### Calculated maximum atomic spin moment and density of states near the Fermi level across films with (001) faces

Covered here: 6 films with (001) faces, each with its maximum atomic spin moment and density of states near the Fermi level as calculated by PBEsol in FLEUR MaX-R8.1. Before the calculations, each structure was relaxed with LDA.

| crystal | crystal structure | film | max. spin moment of an atom (μB) | DOS within 0.2 eV of the Fermi level (states/eV per atom) |
|---|---|---|---|---|
| Ni2CuPt2Ir(001) | – | 12 Å, Ir at the surface | 0.4 | 1.445 |
| MnFeSe2(001) | – | 10 Å, Fe at the surface | 3.5 | 1.149 |
| MnZnSe2(001) | – | 10 Å, Zn at the surface | 3.8 | 0.387 |
| MnSe(001) | – | 10 Å, Mn at the surface | 3.8 | 0.755 |
| GdN(001) | rock salt | 4.9 Å | 6.9 | 0.028 |
| CoNi2CuPt2(001) | – | 12 Å, Co at the surface | 1.8 | 1.281 |

Sorting by density of states near the Fermi level shows a tendency: the higher the density of states near the Fermi level, the smaller the maximum atomic spin moment, with some departures. GdN(001) has the largest maximum atomic spin moment in the table, at 6.9 μB, and Ni2CuPt2Ir(001) the smallest, at 0.4 μB.